For 10 germanium-doped crystals we have calculated the maximum atomic spin moment and maximum gap near the Fermi level with HSE06, using VASP 6.6.1, and the results are collected in the following table. Before these calculations were made, the crystal structures had been relaxed with a different method, r2SCAN.

\begin{tabular}{lrrrr}
\hline
crystal & crystal structure & defect & max. spin moment of an atom (μB) & max. gap near the Fermi level (eV) \\
\hline
BeS & zinc blende & Ge-doped, cell of 54 atoms & 0.614 & 1.3 \\
AlAs & wurtzite & Ge-doped, cell of 36 atoms & 0.141 & 0.9 \\
AlS & – & Ge-doped, sheet, cell of 36 atoms & 0.159 & 2.6 \\
Sr3AlO4F & I4/mcm & Ge-doped, cell of 36 atoms & 0.190 & 4.0 \\
Cd2Si2As3P & C2 & Ge-doped, cell of 32 atoms & 0.245 & 0.9 \\
Mg2InSbN4 & Pmn2\_1 & Ge-doped, cell of 32 atoms & 0.444 & 1.6 \\
InS & – & Ge-doped, sheet, cell of 36 atoms & 0.119 & 1.7 \\
Mg3BN3 & P6\_3/mmc & Ge-doped, cell of 42 atoms & 0.314 & 0.7 \\
MgCN2 & R-3m & Ge-doped, cell of 64 atoms & 0.313 & 1.8 \\
YAlO3 & Pnma & Ge-doped, cell of 40 atoms & 0.391 & 4.3 \\
\hline
\end{tabular}

Within this set of crystals, the maximum atomic spin moment and the maximum gap near the Fermi level vary without any clear connection between them.